### Crystals that contain molybdenum, calculated elastic constant C33 and formation energy

Below are the elastic constant C33 and formation energy of 6 crystals that contain molybdenum, as calculated using r2SCAN in the unnamed plane-wave code.

| crystal | structure | C33 (GPa) | formation energy (eV/atom) |
|---|---|---|---|
| Rb3Mo2Cl9 | P6_3/mmc | 29 | -1.7114 |
| Ta2Mo2CN | I-4m2 | 450 | -0.4929 |
| Nb3MoN4 | P-6m2 | 652 | -1.0286 |
| CoMo2 | I4/mcm | 459 | 0.1178 |
| Ta3MoC2 | P3m1 | 515 | -0.5856 |
| TaWMoAs3 | P3m1 | 399 | -0.2494 |

CoMo2 shows the highest formation energy in the table, at 0.1178 eV/atom, whilst Rb3Mo2Cl9 shows the lowest, at -1.7114 eV/atom. In this table there is no clear relationship between formation energy and elastic constant C33.